PET-OMat-S calculations in UPET give the lattice parameter a, transverse speed of sound, Poisson's ratio and formation energy of the 7 crystals of space group Immm that contain tin listed here.

```
crystal	a (Å)	transverse speed of sound (km/s)	Poisson's ratio	formation energy (eV/atom)
Mg6SiSn2	4.7167	3.125	0.2245	-0.1605
Sn3Se2S	4.2307	2.006	0.3031	-0.4287
SnPb2Se2S	4.2998	1.822	0.2905	-0.5090
CuAg3Sn2	4.1860	1.608	0.3577	0.0386
NiCuAu2Sn2	3.9993	1.535	0.3712	-0.1233
CuAgAu2Sn2	3.9762	1.436	0.3721	-0.0962
NiCuAg2Sn2	4.0274	1.333	0.4104	0.0117
```

In most cases, the crystals with the higher Poisson's ratio also have the higher formation energy. Against this tendency, CuAgAu2Sn2 has a higher Poisson's ratio than CuAg3Sn2 (0.3721 against 0.3577) and yet a lower formation energy (-0.0962 eV/atom against 0.0386 eV/atom). For the 4 crystals that contain copper, the mean formation energy is -0.0423 eV/atom. For the rest it is -0.3661 eV/atom.